The volume per atom and density of 10 crystals that contain chromium follow, all computed in Quantum ESPRESSO 7.5 with PBEsol.

```
crystal,structure,volume per atom (Å³),density (g/cm³)
CrWN2,P-3m1,8.98,12.2
CrAlMo4N6,R3,9.29,8.1
Ta4NbCr3C4,Pm,12.13,11.6
Nb2CrFe,P4/mmm,14.07,8.7
Cr2AlCuTe6,R3,23.62,6.7
CrAlFe2,Heusler,10.96,7.2
ZrHfCrN3,I4mm,10.86,9.3
TaCrN2,P3m1,11.38,9.5
NbCrB7C,Pm,7.93,4.9
Nb2CrSi6,C222,13.53,5.5
```

Knowing the density of a crystal here says little about its volume per atom. The mean atomic mass in u, divided by the volume per atom in Å³, gives the density once multiplied by 1.6605. The result is in g/cm³. The volume per atom is largest for Cr2AlCuTe6, at 23.62 Å³, and smallest for NbCrB7C, at 7.93 Å³.